### Density and volume per atom of crystals that contain hafnium

Listed below are the density and volume per atom of 13 crystals that contain hafnium, as calculated using PBE+D3(BJ) and the GPAW code. The mean atomic mass was obtained from the formula and not from the calculations.

```
crystal        structure  density (g/cm³)  mean atomic mass (u)  volume per atom (Å³)
Hf2Ti2Br3N4Cl         Pm              5.6                    65                  19.2
HfReMo2S8           P3m1              6.2                    68                  18.2
HfWS4              P-6m2              7.0                    82                  19.3
HfPtSe2S2           P3m1              7.5                    99                  22.0
HfPtSe2S2          P-3m1              7.9                    99                  20.8
HfWSe3S             P3m1              8.3                   105                  21.1
Hf5Se8S2           P-3m1              7.4                   106                  23.7
ZrHfPt2Se8          C2/m              8.0                   108                  22.3
Hf2TeSe2S           P3m1              7.6                   112                  24.5
Hf3WSe8             Pmm2              8.2                   113                  22.9
HfPd2Te4Se2         P3m1              8.2                   118                  23.8
HfTe2               C2/m              8.4                   145                  28.5
HfPtTe4             C2/m              9.0                   147                  27.2
```

Of all entries, HfTe2 shows the largest volume per atom, 28.5 Å³, and HfReMo2S8 the smallest, 18.2 Å³. For most of the crystals, a larger volume per atom goes together with a higher mean atomic mass. An exception is Hf2Ti2Br3N4Cl: its volume per atom (19.2 Å³) is larger than that of HfReMo2S8 (18.2 Å³), yet its mean atomic mass (65 u) is lower than that of HfReMo2S8 (68 u). The mean volume per atom is 26.0 Å³ for the 4 crystals that contain tellurium and 21.1 Å³ for the rest of the set.